The table lists the phonon-limited resistivity at 300 K, electron–phonon coupling constant and density of states near the Fermi level of 12 crystals of three elements, which we calculate with r2SCAN in the unnamed code. The mean atomic mass does not come from the calculations: it follows from the formula.

| crystal | structure | mean atomic mass (u) | resistivity from phonons at 300 K (μΩ cm) | electron–phonon coupling λ | DOS within 0.2 eV of the Fermi level (states/eV per atom) |
|---|---|---|---|---|---|
| Pt2SiGe | P4mm | 122.7 | 11.17 | 0.197 | 0.1 |
| ZrTiSi4 | Amm2 | 41.9 | 22.05 | 0.170 | 0.2 |
| GaNi5As | P4/mmm | 62.6 | 13.28 | 0.075 | 0.2 |
| Zr2W3N5 | P-6m2 | 80.4 | 54.79 | 0.425 | 0.3 |
| Ti2MoSi6 | C222 | 40.0 | 17.23 | 0.244 | 0.3 |
| Ti2GaC | P6_3/mmc | 44.4 | 14.27 | 0.184 | 0.3 |
| NbAl6W | Cmmm | 54.8 | 47.72 | 0.582 | 0.3 |
| Nb2Mo3N5 | P-6m2 | 54.4 | 66.91 | 1.189 | 0.4 |
| V2W3N5 | P-6m2 | 72.3 | 23.61 | 0.659 | 0.4 |
| ZrVC2 | R-3m | 41.5 | 59.68 | 1.069 | 0.4 |
| In3Ni2Ag | Cmmm | 95.0 | 11.54 | 0.374 | 0.5 |
| Ta2VMo3 | P4/mmm | 116.8 | 6.18 | 0.354 | 0.7 |

As a tendency, the table pairs a larger electron–phonon coupling constant with a higher phonon-limited resistivity at 300 K. The tendency does not hold for In3Ni2Ag and ZrTiSi4. Although In3Ni2Ag has the larger electron–phonon coupling constant of the two, 0.374 against 0.170, its phonon-limited resistivity at 300 K of 11.54 μΩ cm is lower than the 22.05 μΩ cm of ZrTiSi4. We split the table into the 3 crystals that contain nitrogen and the others. The mean phonon-limited resistivity at 300 K is 48.44 μΩ cm for the first group and 22.57 μΩ cm for the second.